### Sheets that contain selenium: electron affinity, ionisation energy and net spin moment per atom

The table below lists the electron affinity, ionisation energy and net spin moment per atom of 7 sheets that contain selenium, all calculated with PBE in Quantum ESPRESSO.

| crystal | electron affinity (eV) | ionisation energy (eV) | net moment per atom (μB) |
|---|---|---|---|
| La2MnTe2Se2 | 5.0 | 5.918 | 0.71 |
| MnPtSe2S2 | 5.2 | 5.638 | 0.50 |
| VSe2 | 5.3 | 5.545 | 0.33 |
| MnPtSe4 | 5.1 | 5.341 | 0.50 |
| CrPSe4 | 5.0 | 5.270 | 0.50 |
| MnBi2Te2Se2 | 4.6 | 5.176 | 0.71 |
| MnSb2Te2Se2 | 4.5 | 4.981 | 0.71 |

Broadly speaking, where the net spin moment per atom is larger, the electron affinity is smaller. The electron affinity ranges from 4.5 eV for MnSb2Te2Se2 up to 5.3 eV for VSe2.